The calculations cover 7 point defects in crystals that contain aluminium. They were run with PBEsol in GPAW. The table collects the resulting defect formation energy, maximum atomic spin moment and maximum gap near the Fermi level.

| crystal | crystal structure | defect | defect formation energy (eV) | max. spin moment of an atom (μB) | max. gap near the Fermi level (eV) |
|---|---|---|---|---|---|
| AlBN2 | P3m1 | H interstitial, −1% biaxial strain in the (0001) plane, cell of 37 atoms | 1.9 | 0.122 | 2.026 |
| ScAl5N6 | Cm | N vacancy (site 2 of 6), cell of 35 atoms | 4.3 | 0.145 | 1.110 |
| Al4As3P | P-43m | Al-on-P antisite, cell of 64 atoms | 4.1 | 0.185 | 0.389 |
| Na3AlP2 | Ibam | Al vacancy, cell of 23 atoms | 4.4 | 0.218 | 0.986 |
| AlInCdO4 | Cm | Cd vacancy, −1.6% biaxial strain in the (11-20) plane, cell of 27 atoms | 4.9 | 0.236 | 1.354 |
| ZnAlInO4 | Imma | In vacancy, cell of 27 atoms | 7.9 | 0.237 | 2.018 |
| Al5InN6 | R3 | Al vacancy (site 2 of 3), cell of 23 atoms | 9.5 | 0.277 | 1.815 |

The maximum atomic spin moment and the defect formation energy tend to go together. A larger maximum atomic spin moment mostly comes with a higher defect formation energy. Compare the Al-on-P antisite in Al4As3P with the N vacancy in ScAl5N6. The maximum atomic spin moment of the Al-on-P antisite in Al4As3P is larger, 0.185 μB against 0.145 μB. But the defect formation energy of the Al-on-P antisite in Al4As3P is lower, 4.1 eV against 4.3 eV.

The Al vacancy in Al5InN6 has the largest maximum atomic spin moment here, 0.277 μB. The H interstitial in AlBN2 has the smallest, 0.122 μB. Among the crystals that contain indium, 3 in all, the mean maximum atomic spin moment is 0.250 μB. Among the remaining ones it is 0.167 μB. We treat only neutral defects. The energies assume atoms come from or go to the pure elements.